We calculated elastic constant C13, longitudinal speed of sound, mean nearest-neighbour distance and transverse speed of sound for 14 crystals of three elements with MACE-MPA-0, running MACE 0.3.16. The values follow.

```
crystal,C13 (GPa),longitudinal speed of sound (km/s),mean nearest-neighbour distance (Å),transverse speed of sound (km/s)
YSc4N5 (R-3m),75,9.090,2.291,5.7
Ti6NO2 (P-31m),128,7.981,2.078,4.4
NiRhRu2 (P3m1),150,6.278,2.597,3.5
BaMg2P2 (P-3m1),35,5.810,2.759,3.4
Ti3V2Ge3 (P6_3/mcm),63,6.371,2.565,3.4
Nb5SiC6 (P31m),138,7.183,2.042,3.3
Al4Ni3Pt (R3),121,5.872,2.448,3.1
Co3Ni4Si4 (P3m1),110,6.383,2.298,3.0
LiInS2 (R-3m),23,4.931,2.660,2.9
SnSb2O6 (P-31m),55,4.996,2.084,2.5
MnCoPd6 (P4/mmm),124,4.711,2.750,2.4
GaInSb2 (R3m),25,3.669,2.734,2.0
Lu2BiAs (R-3m),51,3.380,2.925,1.9
CuAg2Sn (I-4m2),68,3.138,2.910,1.2
```

Longitudinal speed of sound and mean nearest-neighbour distance tend to move in opposite directions in this table. Ti3V2Ge3 and SnSb2O6 go against this tendency. The longitudinal speed of sound of Ti3V2Ge3 is 6.371 km/s and that of SnSb2O6 is 4.996 km/s, but the mean nearest-neighbour distance of Ti3V2Ge3, 2.565 Å, is larger than that of SnSb2O6, 2.084 Å. For LiInS2 and SnSb2O6 the longitudinal speeds of sound are nearly equal, 4.931 km/s and 4.996 km/s, while the mean nearest-neighbour distances differ clearly, 2.660 Å and 2.084 Å.